### The band gap and electron affinity of films that contain tin

For 6 films that contain tin we have calculated the band gap and electron affinity with PBE, using SIESTA 5.4.2, and the results are collected in the following table. The geometries entering these calculations come from a prior relaxation with r2SCAN.

```
crystal         crystal structure             film  band gap (eV)  electron affinity (eV)
Cs2SnI6(111)                Fm-3m           13.3 Å           0.40                    4.99
SnPbSe2(11-20)               R-3m           13.0 Å           0.76                    3.62
SiSn(010)                    Imm2  7.4 Å, H-capped           1.09                    3.60
Si3Sn(11-20)                 P3m1  8.0 Å, H-capped           1.55                    3.16
BaSnS2(010)                P2_1/c           18.7 Å           1.92                    1.66
HfSnO4(010)                P2_1/c            4.8 Å           2.40                    5.17
```

The band gap does not appear to follow the electron affinity in any clear way across this table. Of the crystals in the table, HfSnO4(010) has the largest electron affinity, 5.17 eV, and BaSnS2(010) the smallest, 1.66 eV.